Band gap on the k-point mesh and maximum atomic spin moment across crystals that contain chromium

I ran 15 crystals that contain chromium through VASP at the r2SCAN level. The table gives their band gap on the k-point mesh and maximum atomic spin moment. I didn't relax the structures with the method used here. They had been relaxed with PBE+U beforehand. Gaps under 0.1 eV are given as zero. The mean atomic mass follows from the formula alone. The calculations don't give it.

| crystal | structure | gap on the k-point mesh (eV) | mean atomic mass (u) | max. spin moment of an atom (μB) |
|---|---|---|---|---|
| KCaCrF6 | P321 | 3.22 | 27.24 | 2.87 |
| CaCr4CdO8 | Pmmn | 2.17 | 34.89 | 2.85 |
| ScV2CrO8 | C2/m | 2.15 | 27.24 | 2.83 |
| Cs2CrO3 | Cmce | 1.25 | 60.97 | 1.75 |
| CrPb3O4F | I4/mcm | 0.84 | 84.07 | 2.73 |
| Sr2ScCrO5 | Ima2 | 0.25 | 39.13 | 2.78 |
| Mg2Nb2Cr2O9 | C2 | 0.19 | 32.16 | 3.59 |
| CrAg2SnO5 | P1 | 0.12 | 51.83 | 2.05 |
| CrCo6O8 | P-1 | 0.00 | 35.57 | 2.68 |
| Li2MgCr3O8 | R-3m | 0.00 | 23.01 | 2.11 |
| Li3Cr2NiO6 | C2/m | 0.00 | 23.29 | 2.69 |
| CrHgSbO4 | Pnma | 0.00 | 62.62 | 3.52 |
| NaYCr3O8 | P3m1 | 0.00 | 30.45 | 2.26 |
| CrCu2F6 | P4_2/mnm | 0.00 | 32.56 | 2.90 |
| Cr7CdO12 | Im-3 | 0.00 | 33.42 | 3.03 |

CaCr4CdO8 and CrCo6O8 are close in mean atomic mass (34.89 u, 35.57 u) but not in band gap on the k-point mesh (2.17 eV, 0.00 eV). I looked for a relation between mean atomic mass and band gap on the k-point mesh. In this table there isn't a clear one.